### Point defects in crystals that contain tungsten, gap between filled and empty levels and outward shift of the neighbours

For each of 7 point defects in crystals that contain tungsten, the gap between filled and empty levels and outward shift of the neighbours were calculated with PBE, using CP2K 2026.2, and are entered in the table.

| crystal | crystal structure | defect | gap between filled and empty levels (eV) | mean outward shift of neighbours (Å) |
|---|---|---|---|---|
| W2MoS6 | – | Mo vacancy, sheet, cell of 35 atoms | 0.245 | 0.056 |
| WO3 | P4/nmm | O vacancy (next to 2 W), cell of 31 atoms | 0.000 | 0.168 |
| WMoPb2O8 | I-4 | Pb vacancy (site 2 of 2), cell of 23 atoms | 0.482 | 0.249 |
| Cd2WMoO8 | P2 | O vacancy (site 1 of 4), cell of 23 atoms | 1.010 | −0.217 |
| WSeS | – | Se-on-S antisite, sheet, cell of 36 atoms | 1.734 | 0.005 |
| W2MoSi6 | C222 | W vacancy, cell of 35 atoms | 0.000 | −0.086 |
| WS2 | – | W vacancy, sheet, cell of 35 atoms | 0.267 | 0.062 |

No clear trend links the gap between filled and empty levels to the outward shift of the neighbours here.